# Calculated formation energy and maximum zone-centre phonon frequency without LO shift for crystals that contain arsenic

For 6 crystals that contain arsenic, the formation energy and maximum zone-centre phonon frequency without LO shift were calculated with r2SCAN+D3(BJ) in VASP, and the results are collected below. The mean atomic mass listed here follows from the formula and is not an outcome of the calculations.

```
crystal          formation energy (eV/atom)  max. phonon at Γ, no LO shift (cm⁻¹)  mean atomic mass (u)
As2Te2Se (R-3m)                      -0.047                                   226                    97
As2Se3 (C2/m)                        -0.120                                   253                    77
As3PTe6 (Pm)                          0.056                                   265                   102
As3PSe6 (Pm)                         -0.070                                   343                    73
As3PS6 (Pm)                          -0.137                                   445                    45
AlBAsN (P-6m2)                       -0.308                                   972                    32
```

Among these crystals, As2Te2Se has the lowest maximum zone-centre phonon frequency without LO shift, 226 cm⁻¹, and AlBAsN the highest, 972 cm⁻¹. The mean atomic mass and the maximum zone-centre phonon frequency without LO shift largely run against each other: a higher mean atomic mass usually comes with a lower maximum zone-centre phonon frequency without LO shift. Not every pair fits, however. Compared with As2Te2Se, As3PTe6 has the higher mean atomic mass, 102 u against 97 u, and still its maximum zone-centre phonon frequency without LO shift of 265 cm⁻¹ is higher than the 226 cm⁻¹ of As2Te2Se. The series As3PS6 445 cm⁻¹, As3PSe6 343 cm⁻¹, As3PTe6 265 cm⁻¹ changes only one element, each time for the next one down the group, and the maximum zone-centre phonon frequency without LO shift drops with every step. Among the crystals, 3 contain selenium. Their maximum zone-centre phonon frequency without LO shift averages 274 cm⁻¹, while that of the others averages 561 cm⁻¹.